### Computed band gaps for a set of crystals that contain carbon

For 6 crystals that contain carbon, the band gaps were determined by calculation. The method was revPBE and the code was VASP 6.6.1. Structural relaxation was carried out beforehand at the PBEsol level. The column for mean atomic mass is taken from the formula and is not a result of the calculations.

```
crystal	band gap (eV)	mean atomic mass (u)
TiSi3C4 (P3m1)	0.89	22.5
ZrSi3C4 (P3m1)	0.78	27.9
HfSi3C4 (P3m1)	0.90	38.8
Ta2Cr3CN4 (Amm2)	0.00	58.6
Zr3Ta2CN4 (Amm2)	0.00	70.4
Ta2Nb3CN4 (Amm2)	0.00	70.9
```

The mean atomic mass and the band gap broadly move in opposite directions: where the former is higher, the latter is usually smaller. Comparing HfSi3C4 with TiSi3C4 illustrates a departure from the trend. With a mean atomic mass of 38.8 u against 22.5 u, HfSi3C4 might be expected to follow the pattern, yet its band gap of 0.90 eV is larger than the 0.89 eV found for TiSi3C4. The band gap varies non-monotonically through TiSi3C4 0.89 eV, ZrSi3C4 0.78 eV, HfSi3C4 0.90 eV, a sequence in which only one element changes, down a single group. The 3 crystals that contain tantalum have a mean band gap of 0.00 eV, compared with 0.86 eV for the remainder.